Crystals that contain rubidium: band gaps

For this exercise, 7 crystals that contain rubidium were calculated with PBE+D4 in VASP 6.6.1, and the table gives their band gaps. Before these calculations, the structures were relaxed with a different method, PBEsol. Keep in mind that the mean atomic mass needs no calculation of this kind, since the formula alone fixes it.

| crystal | structure | mean atomic mass (u) | band gap (eV) |
|---|---|---|---|
| RbBiF4 | R-3m | 62 | 4.7 |
| CsRbBi2F8 | P2/m | 66 | 4.7 |
| RbBr | CsCl type | 83 | 4.2 |
| Rb2IBr | P4/mmm | 94 | 4.1 |
| RbI | CsCl type | 106 | 3.6 |
| RbKBi4 | I-4m2 | 160 | 0.0 |
| RbBi2 | I4_1/amd | 168 | 0.0 |

On the whole, the mean atomic mass decreases as the band gap increases. Band gaps calculated with PBE+D4 are usually smaller than measured ones.